**Mean nearest-neighbour distance, surface energy and work function computed for a set of films that contain nitrogen**

The mean nearest-neighbour distance, surface energy and work function of 18 films that contain nitrogen were computed at the PBE level with VASP. The table below collects the results.

```
crystal         crystal structure    film  mean nearest-neighbour distance (Å)  surface energy (J/m²)  work function (eV)
Al2PN(10-10)                 R-3m   5.5 Å                               1.9618                   0.31               4.662
Al2InN3(10-10)              P-3m1  10.5 Å                               1.9675                   2.68               4.508
HfTiN(100)                 Pmn2_1   4.7 Å                               2.0257                   2.35               3.481
TiMo3N2(100)                 Imm2   6.4 Å                               2.0570                   2.08               3.922
Ti2N(100)                  rutile  12.4 Å                               2.0589                   2.77               3.281
Ti6CN5(100)                  C2/m   4.5 Å                               2.0671                   2.74               3.150
TiMo3CN(100)                 Imm2   4.3 Å                               2.1016                   2.03               3.831
WN(11-20)                 WC type   5.7 Å                               2.1096                   1.64               4.471
ZrTi2N3(001)                 Immm  13.9 Å                               2.1145                   2.70               3.327
TaMoN(100)                 P4/nmm   7.7 Å                               2.1171                   3.12               3.955
TaNbN2(100)                  Imm2   8.9 Å                               2.1578                   2.96               4.263
TaN(10-10)              NiAs type   7.6 Å                               2.1766                   2.16               4.316
YSc2In2N5(100)               C2/m  14.2 Å                               2.2266                   1.99               4.986
Hf4CN(100)                   Cmmm  11.4 Å                               2.2352                   2.36               3.578
Zr5HfN6(100)                 C2/m  13.8 Å                               2.2372                   1.41               2.208
YSc5N6(100)                  C2/m  20.6 Å                               2.2396                   1.32               3.786
Hf2CN(110)                 P4/mmm   6.9 Å                               2.2429                   1.57               2.855
ZrN(110)                rock salt  16.3 Å                               2.2470                   2.55               2.824
```

No clear relation between surface energy and mean nearest-neighbour distance was seen in this table. The highest surface energy was found for TaMoN(100), at 3.12 J/m². The lowest surface energy belonged to Al2PN(10-10), at 0.31 J/m².